Calculated volume per atom and density of states near the Fermi level of crystals that contain lead

Calculations with LDA in SIESTA provided the volume per atom and density of states near the Fermi level of 13 crystals that contain lead, which are listed in the table below.

| crystal | structure | volume per atom (Å³) | DOS within 0.2 eV of the Fermi level (states/eV per atom) |
|---|---|---|---|
| Si4Ge4PbC | R3m | 20.21 | 0.232 |
| SiPb2 | Imm2 | 32.67 | 0.182 |
| Ge9Pb | Imm2 | 24.39 | 0.061 |
| Ba2GePbO6 | P4/mmm | 13.88 | 0.341 |
| SiPbAs2 | I-42d | 24.09 | 0.036 |
| PtPb | NiAs type | 21.67 | 0.484 |
| HfPbH6 | C2/m | 8.36 | 0.114 |
| CdPbTe2 | P-6m2 | 36.73 | 0.118 |
| GePbSeC | R3m | 19.38 | 0.347 |
| Na2InPb | F-43m | 25.56 | 0.588 |
| CrPbO3 | cubic perovskite | 10.96 | 0.674 |
| BaNb2PbO6 | P4/mmm | 13.16 | 0.286 |
| MgSnPb | Fmmm | 25.50 | 0.454 |

Of all entries, CdPbTe2 shows the largest volume per atom and HfPbH6 the smallest, with values of 36.73 Å³ and 8.36 Å³. Within this set, the volume per atom does not follow the density of states near the Fermi level in any clear way. The mean volume per atom is 12.67 Å³ among the 3 crystals that contain oxygen and 23.86 Å³ among the others.